Calculated Debye temperature, mean nearest-neighbour distance and density of crystals that contain nickel

The table below lists the Debye temperature, mean nearest-neighbour distance and density of 13 crystals that contain nickel, calculated with EAM in LAMMPS.

| crystal | elastic Debye temperature (K) | mean nearest-neighbour distance (Å) | density (g/cm³) |
|---|---|---|---|
| Ta8Ni3Pt (Ibam) | 247.1 | 2.5671 | 15.7 |
| Ta8Ni3Pt (I4_122) | 242.0 | 2.5743 | 15.7 |
| CoNiCuPt (Pmmm) | 309.3 | 2.5394 | 13.3 |
| Co2NiPt (R3m) | 309.9 | 2.5127 | 12.9 |
| Fe2Ni4PdPt (Amm2) | 315.1 | 2.5114 | 11.3 |
| NiAg2Pd (Pmmm) | 270.0 | 2.7395 | 10.4 |
| NiPd (P3m1) | 313.5 | 2.5862 | 10.4 |
| Co3NiPd4 (R-3m) | 340.1 | 2.6402 | 10.4 |
| FeNi4Pd (P-3m1) | 367.9 | 2.5096 | 9.3 |
| CoNi2Cu4 (Imm2) | 401.6 | 2.5038 | 8.9 |
| Fe3Co3Ni2 (P2/m) | 366.4 | 2.5101 | 8.5 |
| Fe2Co2Ni (Imm2) | 349.4 | 2.5022 | 8.5 |
| Fe5Co4Ni (R-3m) | 407.9 | 2.4537 | 8.4 |

There is a clear tendency in the table. Crystals whose density is higher usually have a Debye temperature that is lower. Not every pair follows this. For Co2NiPt and NiAg2Pd the density is 12.9 g/cm³ and 10.4 g/cm³, and the Debye temperature is 309.9 K and 270.0 K, so Co2NiPt has the higher density but the higher Debye temperature. Likewise, FeNi4Pd has a higher density than Fe2Co2Ni (9.3 g/cm³ and 8.5 g/cm³), while its Debye temperature is higher (367.9 K and 349.4 K). Among these crystals, Ta8Ni3Pt (I4_122) has the lowest Debye temperature (242.0 K) and Fe5Co4Ni the highest (407.9 K).